# Crystals of space group P4mm that contain bromine: mean nearest-neighbour distance and band gap

We report the mean nearest-neighbour distance and band gap of 12 crystals of space group P4mm that contain bromine. The values were obtained from PBEsol calculations in VASP. Not all crystals considered here are necessarily possible to make. Some exist only on paper, and calculations of this kind do not decide the question.

```
crystal       mean nearest-neighbour distance (Å)  band gap (eV)
Ca6As2Br3Cl3                                 2.85           1.56
KInBrCl                                      3.25           2.39
CsInBrCl                                     3.39           2.50
InTlBrCl                                     3.28           1.16
RbInBrCl                                     3.32           2.42
Cs2Ge2Br3Cl3                                 2.81           0.47
CsRbAgBiBr6                                  2.96           0.00
Ba2BrClF2                                    2.85           4.93
Ac2BrClO2                                    2.73           4.11
Cs2Sn2Br3Cl3                                 3.00           0.71
NaInBrCl                                     3.07           2.04
CsSrBrCl2                                    3.00           4.66
```

The largest mean nearest-neighbour distance in the table belongs to CsInBrCl, at 3.39 Å, and the smallest mean nearest-neighbour distance to Ac2BrClO2, at 2.73 Å. No consistent trend connects the mean nearest-neighbour distance with the band gap in this table. Along NaInBrCl 3.07 Å, KInBrCl 3.25 Å, RbInBrCl 3.32 Å, CsInBrCl 3.39 Å, where only one element changes down a group, each step raises the mean nearest-neighbour distance.